**Films that contain titanium and their electron affinity, ionisation energy and band gap**

We calculated the electron affinity, ionisation energy and band gap of 8 films that contain titanium with LDA+U, using SIESTA 5.4.2, and the results are listed below. The geometries come from an earlier relaxation with PBEsol.

| crystal | crystal structure | film | electron affinity (eV) | ionisation energy (eV) | band gap (eV) |
|---|---|---|---|---|---|
| ZrTiO4(100) | I-4m2 | 5.8 Å | 3.955 | 6.75 | 2.79 |
| TiGeO4(100) | Pmn2_1 | 5.8 Å | 5.035 | 8.04 | 3.00 |
| TiO2(10-11) | P3_121 | 3.9 Å | 4.517 | 7.55 | 3.03 |
| MgTi2O5(001) | Cmcm | 5.0 Å | 2.999 | 6.07 | 3.07 |
| MgTiO3(11-20) | R-3 | 7.6 Å | 3.833 | 6.95 | 3.12 |
| Sr2ZrTiO6(100) | I4/m | 11.2 Å | 2.921 | 6.18 | 3.26 |
| Sr2HfTiO6(100) | I4/m | 5.6 Å | 1.430 | 5.32 | 3.89 |
| HfTiO4(110) | Pmc2_1 | 3.6 Å | 3.477 | 7.55 | 4.07 |

Crystals with a larger electron affinity tend to have a smaller band gap, though not in every case. An example that breaks the pattern: HfTiO4(110) (electron affinity 3.477 eV, band gap 4.07 eV) and Sr2ZrTiO6(100) (electron affinity 2.921 eV, band gap 3.26 eV). Although the electron affinity of HfTiO4(110) is larger, its band gap is larger. HfTiO4(110) comes out on top in band gap, at 4.07 eV, while ZrTiO4(100) sits at the bottom with 2.79 eV.